The distance to the site's neighbours and change in volume per atom given here for 8 point defects in crystals that contain tin were calculated, with PBE as the method and VASP as the code.

```
crystal,crystal structure,defect,mean distance to neighbours (Å),change in volume (%)
Au5Sn,R32,5% Cu,2.924,-1.24
SiGe2Sn3,P3m1,25% P,2.631,-0.03
Si4GeSnN8,Pm,"C-doped, cell of 28 atoms",1.845,1.68
Sn3TeSe2,P-3m1,"As-doped, cell of 24 atoms",2.986,-1.53
HfSi2SnO8,I-4m2,"Ti-doped, cell of 48 atoms",2.146,-1.17
Ba2TaSnO6,P4/mmm,"In-doped, cell of 40 atoms",2.177,-0.50
ZnCdSnO4,Pmma,"Sb-doped, cell of 28 atoms",2.085,1.09
Si2Ge3Sn5,Cm,16.7% Al,2.598,0.04
```

As-doped Sn3TeSe2 has the largest distance to the site's neighbours in the table, 2.986 Å, and C-doped Si4GeSnN8 the smallest, 1.845 Å. In most cases, the crystal with the larger change in volume per atom has the smaller distance to the site's neighbours. Compare SiGe2Sn3 with 25% P and Ti-doped HfSi2SnO8: SiGe2Sn3 with 25% P has a larger change in volume per atom, -0.03 % against -1.17 %, and still its distance to the site's neighbours of 2.631 Å is larger than the 2.146 Å of Ti-doped HfSi2SnO8. If we take only the 3 crystals that contain oxygen, the mean distance to the site's neighbours is 2.136 Å, compared with 2.597 Å for the remaining ones.